### Point defects in crystals that contain bismuth: calculated defect formation energy, maximum shift of a host atom and outward shift of the neighbours

We report the defect formation energy, maximum shift of a host atom and outward shift of the neighbours of 17 point defects in crystals that contain bismuth. Each value was calculated with PBE+D3(BJ), as implemented in the unnamed code.

| crystal | crystal structure | defect | defect formation energy (eV) | max. shift of a host atom (Å) | mean outward shift of neighbours (Å) |
|---|---|---|---|---|---|
| Bi2SeO5 | Aem2 | O vacancy (site 4 of 6), cell of 31 atoms | 2.6 | 0.458 | -0.2 |
| Bi4Te3Se3 | Pm | Bi vacancy (site 6 of 8), cell of 39 atoms | 2.2 | 1.829 | -0.2 |
| Bi4Te3S3 | C2/m | S vacancy (6-fold site), cell of 29 atoms | 2.2 | 0.090 | 0.0 |
| TaBiS4 | Cm | Bi vacancy, cell of 35 atoms | 1.8 | 0.733 | 0.0 |
| Bi2Te3 | R-3m | Te vacancy (3-fold site), cell of 34 atoms | 1.7 | 0.203 | -0.2 |
| BiSb5Te6Se3 | Cm | Te vacancy (site 5 of 6), cell of 44 atoms | 1.7 | 0.317 | -0.2 |
| BiSbN2F2 | C2/c | Bi-on-Sb antisite, cell of 24 atoms | 1.7 | 0.204 | 0.1 |
| BiSb3Te6 | Cm | Te vacancy (site 5 of 6), cell of 29 atoms | 1.5 | 0.440 | -0.2 |
| Bi2Sb4Te9 | Cm | Te vacancy (site 1 of 9), cell of 29 atoms | 1.5 | 0.426 | -0.2 |
| BiSb3Te3S3 | R3m | Te vacancy (next to 3 Sb), cell of 29 atoms | 1.4 | 0.403 | -0.2 |
| ScBiTe2S | R3m | Bi vacancy (site 1 of 2), cell of 29 atoms | 1.4 | 2.554 | -0.5 |
| Bi2TeSe2 | R-3m | Bi-on-Se antisite, cell of 35 atoms | 1.1 | 0.079 | 0.0 |
| Bi2Se3 | Pnma | Se vacancy (site 2 of 3), cell of 39 atoms | 1.1 | 0.277 | -0.1 |
| PdBi2 | I4/mmm | Bi vacancy, −1.2% biaxial strain in the (001) plane, cell of 26 atoms | 0.9 | 0.192 | -0.1 |
| BiSb5Te9 | Cm | Sb-on-Te antisite (site 9 of 9), cell of 30 atoms | 0.7 | 0.087 | -0.1 |
| LiBiBr2Cl2 | Cmmm | Br-on-Cl antisite, cell of 24 atoms | 0.3 | 0.156 | 0.1 |
| Bi3Se4 | R-3m | Se vacancy (6-fold site), cell of 27 atoms | 0.1 | 2.353 | -0.4 |

The largest maximum shift of a host atom in the set belongs to the Bi vacancy in ScBiTe2S, at 2.554 Å, while the Bi-on-Se antisite in Bi2TeSe2 has the smallest maximum shift of a host atom, at 0.079 Å. Where the maximum shift of a host atom is larger, the outward shift of the neighbours is usually smaller. The Bi vacancy in TaBiS4 departs from this trend. Its maximum shift of a host atom is larger than that of the Te vacancy in Bi2Te3 (0.733 Å against 0.203 Å), yet its outward shift of the neighbours is larger (0.0 Å against -0.2 Å). Defect energies are for neutral defects, with atoms exchanged with the pure elements.